For 7 crystals of space group Pnma that contain oxygen, the table gives the minimum direct gap and mean nearest-neighbour distance that the unnamed code yields at the r2SCAN+D3(BJ) level.

| crystal | minimum direct gap (eV) | mean nearest-neighbour distance (Å) |
|---|---|---|
| CO2 | 7.40 | 1.160 |
| CO | 6.25 | 1.127 |
| H4CN2O | 5.81 | 1.074 |
| Ba2SiO4 | 5.44 | 1.925 |
| LaScO3 | 4.51 | 2.150 |
| BiBrO | 3.32 | 2.460 |
| HgO | 1.97 | 2.031 |

A larger minimum direct gap tends to go with a smaller mean nearest-neighbour distance in this set. CO2 and H4CN2O run against this tendency: CO2 has the larger minimum direct gap of the two (7.40 eV against 5.81 eV), yet its mean nearest-neighbour distance, 1.160 Å, is larger than that of H4CN2O, 1.074 Å. The mean nearest-neighbour distance reaches its maximum for BiBrO (2.460 Å) and its minimum for H4CN2O (1.074 Å).